## Table of band gaps for crystals that contain calcium

We calculated the band gaps of 11 crystals that contain calcium with AM05 in Quantum ESPRESSO 7.5. The results are collected in the table. All calculations start from structures relaxed with PBEsol. Only the chemical formula is needed for the mean atomic mass, so it is not a result of the calculations.

```
crystal    structure  mean atomic mass (u)  band gap (eV)
SrCaRu2O6       Imm2                  42.6           0.00
CaMgC2O6         R-3                  18.4           5.07
Ca2Sb         I4/mmm                  67.3           0.00
CaCdC2O6         R-3                  27.3           3.56
SrCaZr2O6     P4/mmm                  40.6           3.30
CaCo2O6        P-31m                  28.2           0.00
CaMnC2O6         R-3                  21.5           2.07
Ca3SnO         Pm-3m                  51.0           0.00
CaCO3           R-3c                  20.0           5.05
CaMg2As2       P-3m1                  47.7           1.16
CaNiGeH       P4/nmm                  43.1           0.00
```

Of the crystals in the table, 4 contain carbon. Their mean band gap is 3.94 eV, while the others average 0.64 eV. The mean atomic mass and the band gap tend to run in opposite directions: a higher mean atomic mass usually comes with a smaller band gap. CaMg2As2 does not follow this tendency: its mean atomic mass is higher than that of CaCo2O6 (47.7 u compared with 28.2 u), yet its band gap is larger (1.16 eV compared with 0.00 eV).